# Computed values for crystals of space group P3m1 that contain phosphorus: minimum direct gaps

For 14 crystals of space group P3m1 that contain phosphorus, the minimum direct gaps were calculated with HSE06@PBE using GPAW, and the results are collected in the following table. All structures had first been relaxed using r2SCAN, and these calculations start from the relaxed geometries. The column for mean atomic mass comes from the chemical formula alone and not from the calculations.

```
crystal      mean atomic mass (u)  minimum direct gap (eV)
In3AsP2                      80.2                    0.804
AlGaInP3                     50.7                    1.917
Al8Sb3As3P2                  54.2                    0.835
AlGa3P4                      45.0                    2.306
AlBPN                        20.7                    2.168
AlIn2P3                      58.3                    1.936
AlB2PN2                      17.9                    2.241
Al2GaAs2P                    50.8                    2.197
AlIn5As2P4                   72.9                    1.118
AlInP2                       50.9                    2.369
YAlP2                        44.5                    2.459
Al2Ga6AsP7                   47.8                    2.120
Al3SbAsP                     51.4                    1.347
Al2Ga3InP6                   47.0                    2.057
```

A higher mean atomic mass usually goes together with a smaller minimum direct gap in this table. The comparison of AlInP2 with AlBPN runs against this pattern. Although AlInP2 has a higher mean atomic mass (50.9 u versus 20.7 u), its minimum direct gap of 2.369 eV is larger than that of AlBPN (2.168 eV). Likewise, Al2GaAs2P has a higher mean atomic mass than Al2Ga3InP6 (50.8 u and 47.0 u, respectively), and yet its minimum direct gap is larger, with 2.197 eV compared with 2.057 eV.